Elastic constant C12, elastic constant C33 and volume per atom of crystals that contain aluminium

In the following table, 11 crystals that contain aluminium are compared by their elastic constant C12, elastic constant C33 and volume per atom. These values come from calculations with PET-MAD-S 1.6 in UPET.

```
crystal,structure,C12 (GPa),C33 (GPa),volume per atom (Å³)
InAlN2,R-3m,154.3,505.76,10.368
NbAlRu2,P4/mmm,135.9,401.11,14.714
Al3SbAsN,P3m1,130.6,183.06,20.118
ScAl3C3,P6_3/mmc,89.2,287.60,11.617
InAlN2,P4/mmm,56.4,347.47,10.626
Al5AsP4,R3m,46.7,158.34,20.985
AlIn4P5,R3m,46.0,129.55,24.639
ScAl2BAs4,P3m1,40.1,172.99,21.861
AlSb,wurtzite,36.9,106.21,29.544
AlGaBi2Sb4,I-42m,35.9,70.63,35.697
AlTlBi2,P4/mmm,25.1,43.87,28.476
```

The elastic constant C33 ranges from 43.87 GPa for AlTlBi2 up to 505.76 GPa for InAlN2 (R-3m). Crystals with a higher elastic constant C33 mostly have a smaller volume per atom, although this is a tendency and not a strict rule.

NbAlRu2 and ScAl3C3 go against this tendency. NbAlRu2 has the higher elastic constant C33 of the two (401.11 GPa against 287.60 GPa), but its volume per atom (14.714 Å³) is larger than that of ScAl3C3 (11.617 Å³). The 3 crystals that contain nitrogen have a mean elastic constant C33 of 345.43 GPa, while the others have a mean elastic constant C33 of 171.29 GPa.